## Crystals of two elements: maximum atomic spin moment, density of states near the Fermi level and Fermi velocity

For 7 crystals of two elements, the table gives maximum atomic spin moment, density of states near the Fermi level and Fermi velocity as calculated with PBEsol in FLEUR. These calculations use structures previously relaxed with PBE.

| crystal | max. spin moment of an atom (μB) | DOS within 0.2 eV of the Fermi level (states/eV per atom) | mean Fermi velocity (×10⁵ m/s) |
|---|---|---|---|
| Ni3Cu (Cmmm) | 0.621 | 1.3 | 2.6 |
| FeCo (Cmmm) | 2.620 | 0.9 | 3.6 |
| MnRu3 (Pmmm) | 1.837 | 1.1 | 3.9 |
| CoIr (C2/m) | 1.505 | 1.3 | 3.0 |
| MnNi (CsCl type) | 3.433 | 0.8 | 3.6 |
| FeAg (P4/mmm) | 2.901 | 1.0 | 3.7 |
| Fe2Pt (CdI2 type) | 2.818 | 1.1 | 2.9 |

Maximum atomic spin moment and density of states near the Fermi level tend to move in opposite directions, a larger maximum atomic spin moment mostly paired with a lower density of states near the Fermi level. Exceptions exist. For FeAg, the maximum atomic spin moment is 2.901 μB and the density of states near the Fermi level 1.0 states/eV per atom, for FeCo they are 2.620 μB and 0.9 states/eV per atom, so the maximum atomic spin moment of FeAg is larger while its density of states near the Fermi level is higher. MnNi has the largest maximum atomic spin moment, 3.433 μB, and Ni3Cu the smallest, 0.621 μB. For the 3 crystals that contain iron, the mean maximum atomic spin moment is 2.780 μB. For the rest it is 1.849 μB.